The density of states near the Fermi level and mean nearest-neighbour distance of crystals of three elements

This table gathers density of states near the Fermi level and mean nearest-neighbour distance for 11 crystals of three elements. All of them came from PBE calculations run in VASP 6.6.1.

```
crystal,DOS within 0.2 eV of the Fermi level (states/eV per atom),mean nearest-neighbour distance (Å)
V5W3Ge (Fmm2),1.0,2.6314
Ir6Si2Ge (P-6),1.0,2.4267
Fe2Co2Pt3 (I4mm),0.8,2.5669
TiRuSn (P6_3/mmc),0.7,2.6947
W4BS (I-4m2),0.6,2.2423
ScCo3B2 (P6/mmm),0.6,2.1762
Ni3PtSi2 (P-3m1),0.6,2.3938
NbAl3C4 (Cmmm),0.5,2.1541
NiAuSi4 (P4/mmm),0.4,2.4240
In5Sb3N2 (I-4m2),0.4,2.5028
ZnGeTe2 (R-3m),0.3,2.9233
```

The largest mean nearest-neighbour distance belonged to ZnGeTe2 (2.9233 Å), the smallest to NbAl3C4 (2.1541 Å). Across these crystals, the density of states near the Fermi level and the mean nearest-neighbour distance appeared to vary independently.